### Computed mean nearest-neighbour distance and density of crystals that contain aluminium

Calculations with PET-OMat-S in UPET 0.3.1 supplied the mean nearest-neighbour distance and density shown here for 8 crystals that contain aluminium. Only the formula is needed for the mean atomic mass, so it is not a result of the calculations.

```
crystal      structure  mean atomic mass (u)  mean nearest-neighbour distance (Å)  density (g/cm³)
AlAg3       Cu3Au type                    88                                2.894             8.49
AlIn3P4     I2_12_12_1                    62                                2.484             4.14
Li2AlPt          F-43m                    59                                2.617             7.10
AlGa2In3N6        P31m                    50                                1.986             6.02
NbAl2             Fddd                    49                                2.757             4.70
InAlN2           P-3m1                    42                                2.024             5.44
AlBP2              R3m                    25                                2.087             2.56
AlB3N4           P-4m2                    14                                1.630             3.42
```

Mean atomic mass and density tend to rise together here: where the mean atomic mass is higher, the density is usually higher too. Consider AlIn3P4 and AlGa2In3N6. Although the mean atomic mass of AlIn3P4 is higher (62 u against 50 u), its density is lower: 4.14 g/cm³ against 6.02 g/cm³. The lower density of AlIn3P4 comes from the room its atoms take up, 24.845 Å³ per atom against 13.685 Å³ for AlGa2In3N6. Density is mean atomic mass over volume per atom, and the larger volume outweighs the heavier atoms of AlIn3P4. At 8.49 g/cm³, the density of AlAg3 is the highest listed. AlBP2 sits at the other end with 2.56 g/cm³.